We calculate ionisation energy, electron affinity and band gap for 7 sheets that contain chlorine with PBEsol, using VASP 6.6.1, and list them below. Structure relaxation precedes these calculations and uses PBE.

```
crystal	ionisation energy (eV)	electron affinity (eV)	band gap (eV)
MnZnCl4	6.386	4.6	1.8
MgMnZn2Cl8	6.420	4.4	2.1
ZnCd2Cl6	7.927	4.0	3.9
Ca2ZnCl6	7.862	3.7	4.2
MgZnCl4	7.951	3.5	4.4
Mg2ZnCl6	7.953	3.3	4.7
MgBeCl4	7.982	2.1	5.8
```

The highest ionisation energy belongs to MgBeCl4 (7.982 eV), the lowest to MnZnCl4 (6.386 eV). As a rule, where the ionisation energy is higher, the electron affinity is smaller. Not every pair follows the rule. The ionisation energy of ZnCd2Cl6 is higher than that of Ca2ZnCl6, 7.927 eV against 7.862 eV, yet its electron affinity, 4.0 eV, is larger than that of Ca2ZnCl6, 3.7 eV.